### Calculated longitudinal speed of sound, formation energy and transverse speed of sound of crystals that contain ruthenium

Here we have 8 crystals that contain ruthenium. For each one, the longitudinal speed of sound, formation energy and transverse speed of sound were calculated with WC in SIESTA 5.4.2.

<table>
<tr><th>crystal</th><th>longitudinal speed of sound (km/s)</th><th>formation energy (eV/atom)</th><th>transverse speed of sound (km/s)</th></tr>
<tr><td>HfRuTe (half-Heusler)</td><td>4.6</td><td>-0.58</td><td>2.353</td></tr>
<tr><td>Pt3Ru (Cu3Au type)</td><td>4.9</td><td>0.06</td><td>2.472</td></tr>
<tr><td>ZrRuTe (half-Heusler)</td><td>5.3</td><td>-0.68</td><td>2.757</td></tr>
<tr><td>Pd3Ru (Cu3Au type)</td><td>5.5</td><td>0.20</td><td>2.825</td></tr>
<tr><td>FeRuSe4 (P2/m)</td><td>5.9</td><td>-0.38</td><td>3.462</td></tr>
<tr><td>Ni3Ru (Cu3Au type)</td><td>6.2</td><td>0.15</td><td>3.161</td></tr>
<tr><td>RuWO4 (Cmmm)</td><td>6.9</td><td>-1.67</td><td>3.482</td></tr>
<tr><td>FeRuS4 (P2/m)</td><td>7.8</td><td>-0.80</td><td>4.707</td></tr>
</table>

Now compare the transverse speed of sound with the longitudinal speed of sound. Crystals whose transverse speed of sound is higher mostly have a higher longitudinal speed of sound too. This is a tendency, not a strict rule. Compare FeRuSe4 with Ni3Ru. The transverse speed of sound is 3.462 km/s for FeRuSe4 and 3.161 km/s for Ni3Ru. The longitudinal speed of sound is 5.9 km/s for FeRuSe4 and 6.2 km/s for Ni3Ru. So here the trend breaks, since the longitudinal speed of sound of FeRuSe4 is lower. In the table, FeRuS4 has the highest transverse speed of sound. That value is 4.707 km/s. At the other end sits HfRuTe, with 2.353 km/s.